**Computed interlayer binding energy and layer spacing of sheets that contain germanium**

Each row is one of 15 sheets that contain germanium. The columns give the interlayer binding energy and layer spacing. These are calculated values, obtained with rev-vdW-DF2 in VASP.

```
crystal                                  form  binding energy of the two layers (J/m²)  layer spacing (Å)
GeSe            turned 180°, Ge over a hollow                                   0.2474               4.51
GeC              turned 180°, C over a hollow                                   0.2831               3.60
GeBiSbTe4                parallel, Te over Te                                   0.1926              15.10
ScGe2SbSe5      parallel, Se over a deeper Se                                   0.3107              16.09
Ge2Sb2S5       turned 180°, S over a deeper S                                   0.3041              15.53
GeIBr                  turned 180°, I over Br                                   0.1338               7.29
Ge2BiSbSe5   turned 180°, Se over a deeper Se                                   0.3146              16.32
GeSb2Te4     turned 180°, Te over a deeper Te                                   0.3371              14.10
GeSb2Te3S                parallel, Te over Te                                   0.2019              14.52
GeBiSbSe4             turned 180°, Se over Se                                   0.1910              14.12
GeSb2S4                   parallel, S over Ge                                   0.2964              12.98
GeSb2Se4                 parallel, Se over Ge                                   0.3056              13.44
Sc2GeTe2Se2           turned 180°, Se over Te                                   0.2019              14.67
GeBi2Te4        parallel, Te over a deeper Te                                   0.3350              14.05
GeBiSbS4                   parallel, S over S                                   0.2007              13.58
```

In this table, the interlayer binding energy says little about the layer spacing. 10 crystals in the table contain antimony. Their mean layer spacing is 14.58 Å, against 8.82 Å for the rest. The layer spacing is largest for Ge2BiSbSe5 and smallest for GeC. The values are 16.32 Å and 3.60 Å.